We begin with a table of 8 crystals that contain hafnium and their Poisson's ratio and density. The values come from calculations with PBEsol, carried out in VASP.

```
crystal,structure,Poisson's ratio,density (g/cm³)
HfSiS4,I4_1/amd,0.292,4.5
HfNb3B8,P6/mmm,0.191,8.1
HfGeN2O,I4mm,0.395,6.5
HfWO5,Pmma,0.318,8.4
HfSnO4,I4_1md,0.302,8.1
HfAl,Cmcm,0.242,9.2
HfW5N6,P-6m2,0.332,15.9
HfTiSi4,F222,0.203,6.3
```

The Poisson's ratio ranges from 0.191 for HfNb3B8 to 0.395 for HfGeN2O. Knowing the Poisson's ratio of a crystal here tells us little about its density. Among the crystals, 3 contain oxygen. Their mean Poisson's ratio is 0.338, against 0.252 for the other crystals.